### Comparison of point defects in crystals that contain silicon by change in volume per atom and substitution energy

Here you will find 6 point defects in crystals that contain silicon with their change in volume per atom and substitution energy, each value calculated using PBEsol as implemented in Quantum ESPRESSO.

| crystal | crystal structure | defect | change in volume (%) | substitution energy (eV) |
|---|---|---|---|---|
| SiO2 | P4_2/mnm | F-doped, cell of 24 atoms | 4.52 | 4.554 |
| Si4SnC5 | Cm | B-doped, cell of 30 atoms | 1.04 | 1.265 |
| CaSiSnO5 | C2/c | Ge-doped, cell of 32 atoms | 1.22 | 3.466 |
| NbSi2 | P6_422 | Hf-doped, cell of 27 atoms | 1.02 | 0.170 |
| SiC | P6_3mc | Ge-doped, cell of 32 atoms | 0.89 | 1.344 |
| Co3IrSi3Ge | R3 | Au-doped, cell of 32 atoms | 1.12 | 2.426 |

The change in volume per atom mostly follows the substitution energy. Crystals whose substitution energy is higher generally show a larger change in volume per atom. Compare Ge-doped SiC with B-doped Si4SnC5. The substitution energy is 1.344 eV for Ge-doped SiC and 1.265 eV for B-doped Si4SnC5, so Ge-doped SiC has the higher substitution energy. Even so, its change in volume per atom is smaller: 0.89 % against 1.04 %. The change in volume per atom spans a range from 0.89 % for Ge-doped SiC up to 4.52 % for F-doped SiO2, which mark the smallest and largest values in the set.

For the defect energies, the defects are neutral and the reference for exchanged atoms is the pure elements.